**Computed degree of spin polarisation near the Fermi level and maximum atomic spin moment for a set of crystals that contain chromium**

The degree of spin polarisation near the Fermi level and maximum atomic spin moment shown for these 10 crystals that contain chromium are calculated values, obtained with LDA in GPAW. The structures themselves come from an earlier relaxation with PBEsol.

\begin{tabular}{lrr}
\hline
crystal & degree of spin polarisation (\%) & max. spin moment of an atom (μB) \\
\hline
CrMoSi2S2 (P2/m) & 24.63 & 0.644 \\
MnCr3Se4 (P2/m) & 15.50 & 3.469 \\
CrGe (P6\_3/mmc) & 58.30 & 1.902 \\
MnCr3S4 (P2/m) & 7.66 & 2.273 \\
CrSiPb (C2) & 19.90 & 1.799 \\
CrMoBiSb3 (Pm) & 17.14 & 2.291 \\
ZrTiCr2N4 (Pmm2) & 34.98 & 2.041 \\
CrCuTe2 (P-4m2) & 99.73 & 2.884 \\
CrGe (zinc blende) & 27.65 & 2.079 \\
CrGe (P2\_13) & 16.05 & 0.463 \\
\hline
\end{tabular}

CrGe (P2_13) has the smallest maximum atomic spin moment in the set, 0.463 μB, while that of MnCr3Se4 is the largest, at 3.469 μB. As far as this table goes, maximum atomic spin moment and degree of spin polarisation near the Fermi level appear unrelated.